# Crystals of space group P1 that contain sulfur: volume per atom, lattice parameter b and formation energy

For 11 crystals of space group P1 that contain sulfur, we collect here the volume per atom, lattice parameter b and formation energy as obtained from SevenNet-l3i5 calculations carried out in SevenNet 0.13.0. Unlike the other columns, the mean atomic mass is fixed by the formula and needs no calculation.

```json
[
  {"crystal": "Hf4SO7", "mean atomic mass (u)": 72, "volume per atom (Å³)": 12.191, "b (Å)": 5.27, "formation energy (eV/atom)": -3.1743},
  {"crystal": "Ca4Zr4S7O5", "mean atomic mass (u)": 41, "volume per atom (Å³)": 19.733, "b (Å)": 6.87, "formation energy (eV/atom)": -2.2696},
  {"crystal": "Ca4Zr4S11O", "mean atomic mass (u)": 45, "volume per atom (Å³)": 21.837, "b (Å)": 7.00, "formation energy (eV/atom)": -1.8282},
  {"crystal": "ZrGe2S2O4", "mean atomic mass (u)": 41, "volume per atom (Å³)": 18.425, "b (Å)": 5.85, "formation energy (eV/atom)": -1.5600},
  {"crystal": "TiGe2S2O4", "mean atomic mass (u)": 36, "volume per atom (Å³)": 18.681, "b (Å)": 5.91, "formation energy (eV/atom)": -1.4923},
  {"crystal": "Zr3HfS8", "mean atomic mass (u)": 59, "volume per atom (Å³)": 20.243, "b (Å)": 6.22, "formation energy (eV/atom)": -1.4588},
  {"crystal": "Na4Mg2SeS3", "mean atomic mass (u)": 32, "volume per atom (Å³)": 26.078, "b (Å)": 7.91, "formation energy (eV/atom)": -1.1232},
  {"crystal": "Al3GaTeSeS2", "mean atomic mass (u)": 53, "volume per atom (Å³)": 26.766, "b (Å)": 7.11, "formation energy (eV/atom)": -0.5896},
  {"crystal": "AlGa3TeSeS2", "mean atomic mass (u)": 63, "volume per atom (Å³)": 26.918, "b (Å)": 7.15, "formation energy (eV/atom)": -0.5188},
  {"crystal": "Ga2CuAgTe2SeS", "mean atomic mass (u)": 85, "volume per atom (Å³)": 25.970, "b (Å)": 6.00, "formation energy (eV/atom)": -0.3677},
  {"crystal": "Ni4SbAsP2S4", "mean atomic mass (u)": 52, "volume per atom (Å³)": 15.279, "b (Å)": 5.68, "formation energy (eV/atom)": -0.3444}
]
```

The lattice parameter b ranges from 5.27 Å for Hf4SO7 to 7.91 Å for Na4Mg2SeS3. In most cases, a crystal with a larger lattice parameter b than another also has a larger volume per atom. An example of an exception is provided by Ca4Zr4S7O5 and Ga2CuAgTe2SeS. The lattice parameter b is larger for Ca4Zr4S7O5 (6.87 Å) than for Ga2CuAgTe2SeS (6.00 Å), but the volume per atom is smaller for Ca4Zr4S7O5, at 19.733 Å³ against 25.970 Å³.

The calculations leave open whether all of these crystals can be made. Several exist, so far, only on paper.